For 6 point defects in crystals that contain gallium I calculated the defect formation energy, maximum gap near the Fermi level, maximum shift of a host atom and outward shift of the neighbours with PBEsol, using VASP, and collected the results below.

| crystal | crystal structure | defect | defect formation energy (eV) | max. gap near the Fermi level (eV) | max. shift of a host atom (Å) | mean outward shift of neighbours (Å) |
|---|---|---|---|---|---|---|
| Li3Al2GaO6 | C2/m | Li vacancy (site 1 of 2), cell of 35 atoms | 4.9 | 5.079 | 0.07 | 0.05 |
| GaAlN2 | P3m1 | Al-on-Ga antisite, −2% biaxial strain in the (0001) plane, cell of 36 atoms | -1.9 | 3.029 | 0.05 | -0.04 |
| Sc2GaN3 | P3m1 | Sc vacancy (site 1 of 4), cell of 35 atoms | 10.7 | 1.507 | 0.30 | 0.14 |
| AlGaIn2O6 | P-6m2 | O vacancy (next to 3 Al), cell of 29 atoms | 6.2 | 0.808 | 0.04 | 0.04 |
| GaP | wurtzite | P vacancy, cell of 35 atoms | 2.6 | 0.621 | 0.32 | -0.18 |
| Ga2InN3 | I-4m2 | In vacancy, cell of 29 atoms | 5.8 | 0.368 | 0.11 | 0.08 |

The outward shift of the neighbours runs from -0.18 Å for the P vacancy in GaP up to 0.14 Å for the Sc vacancy in Sc2GaN3. As a rule, though with exceptions, the outward shift of the neighbours is larger where the defect formation energy is higher. This does not hold for the O vacancy in AlGaIn2O6 and the Li vacancy in Li3Al2GaO6, though: the defect formation energy of the O vacancy in AlGaIn2O6 is higher (6.2 eV compared with 4.9 eV), yet its outward shift of the neighbours is smaller than that of the Li vacancy in Li3Al2GaO6 (0.04 Å compared with 0.05 Å).